Runs in VASP 6.6.1 with PBEsol gave the refractive index at 193 nm and mean nearest-neighbour distance of the 13 crystals that contain selenium listed in the table.

```
crystal               refractive index at 193 nm  mean nearest-neighbour distance (Å)
HgPbSe (P4/nmm)                              0.8                               2.9280
Zn3PbSe4 (Pm-3m)                             1.1                               2.7604
Ge4Te3Se (Pm)                                1.0                               2.7395
Ag2HgSnSe2S2 (C2)                            1.9                               2.5076
In4Cu4SeS7 (Imm2)                            1.8                               2.3401
Ag2HgSnSe2S2 (Cm)                            2.0                               2.4998
Ag4TeSe5 (I4/m)                              1.1                               2.7155
Mg4SeO3 (Pm-3m)                              2.4                               2.3235
Zn2Cu4GeSnSe8 (Amm2)                         2.0                               2.4031
AlGaAu2Se4 (I-4)                             2.1                               2.4606
Sn2TeSe (P4/nmm)                             1.2                               2.9739
PbSe2 (Pbcn)                                 0.8                               2.6341
MgCuAgSiSe4 (I-4)                            2.1                               2.3880
```

Averaged over the 3 crystals that contain lead, the refractive index at 193 nm was 0.9, against 1.8 for the rest. Crystals with a higher refractive index at 193 nm mostly had a smaller mean nearest-neighbour distance. One case ran the other way: Sn2TeSe, with the higher refractive index at 193 nm (1.2 against 0.8 for PbSe2), had a mean nearest-neighbour distance of 2.9739 Å, larger than the 2.6341 Å of PbSe2. For AlGaAu2Se4 and In4Cu4SeS7 the tendency did not hold either. The refractive index at 193 nm was 2.1 for AlGaAu2Se4 and 1.8 for In4Cu4SeS7, so the refractive index at 193 nm of AlGaAu2Se4 was higher. The mean nearest-neighbour distance was 2.4606 Å for AlGaAu2Se4 and 2.3401 Å for In4Cu4SeS7, so the mean nearest-neighbour distance of AlGaAu2Se4 was larger.